# Data memo: formation energy and volume per atom of crystals that contain nitrogen

The table lists the formation energy and volume per atom of 7 crystals that contain nitrogen, calculated with PET-MAD-S 1.6 in UPET 0.3.1. Unlike the other columns, the mean atomic mass is fixed by the formula alone. Some of these crystals exist only on paper, and calculations of this kind do not show which ones can be made.

| crystal | structure | mean atomic mass (u) | formation energy (eV/atom) | volume per atom (Å³) |
|---|---|---|---|---|
| Zr5SiN8 | I-4 | 42.6 | -1.558 | 13.25 |
| Zr4NbC3N2 | Imm2 | 52.2 | -1.371 | 12.36 |
| ScGaN2 | Pmmn | 35.7 | -1.198 | 10.38 |
| Sc2GaInN4 | P4mm | 41.3 | -1.098 | 11.21 |
| ZrHf2W3N6 | P3 | 90.3 | -1.068 | 11.64 |
| Ga2InAsN2 | Imm2 | 59.5 | -0.218 | 15.96 |
| In3Au3Bi2N2 | P4mm | 138.1 | 0.475 | 21.39 |

Crystals with a higher mean atomic mass mostly have a higher formation energy as well. Compare Zr5SiN8 and ScGaN2. The mean atomic mass is 42.6 u for Zr5SiN8 and 35.7 u for ScGaN2, and the formation energy is -1.558 eV/atom for Zr5SiN8 and -1.198 eV/atom for ScGaN2. The crystal with the higher mean atomic mass thus has the lower formation energy, against the tendency. Of all entries, In3Au3Bi2N2 has the highest formation energy (0.475 eV/atom). The lowest belongs to Zr5SiN8 (-1.558 eV/atom).